The table lists the density of states near the Fermi level and work function of 9 films with (0001) faces, calculated with LDA in VASP 6.6.1. Structural relaxation was done beforehand with PBEsol, a different method from that of the calculations themselves.

| crystal | crystal structure | film | DOS within 0.2 eV of the Fermi level (states/eV per atom) | work function (eV) |
|---|---|---|---|---|
| Zr(0001) | P6/mmm | 14.5 Å | 1.13 | 3.71 |
| LuAl3(0001) | P6_3/mmc | 9.2 Å | 0.65 | 4.21 |
| Mg3Cd3Sn2(0001) | – | 10 Å, Cd at the surface | 0.39 | 4.23 |
| In3Ni2(0001) | P-3m1 | 10.5 Å | 0.47 | 4.38 |
| Al3Cu2(0001) | P-3m1 | 20.0 Å | 0.30 | 4.44 |
| TaSi2(0001) | P6_222 | 4.4 Å | 0.63 | 4.58 |
| ZrCu2P2(0001) | P-3m1 | 18.3 Å | 0.17 | 4.86 |
| RhRu(0001) | – | 9 Å, Rh at the surface | 1.21 | 5.49 |
| Rh(0001) | hcp | 15.2 Å | 1.75 | 5.63 |

The highest density of states near the Fermi level in the table belongs to Rh(0001) (1.75 states/eV per atom), the lowest to ZrCu2P2(0001) (0.17 states/eV per atom). There is no obvious connection here between the work function and the density of states near the Fermi level.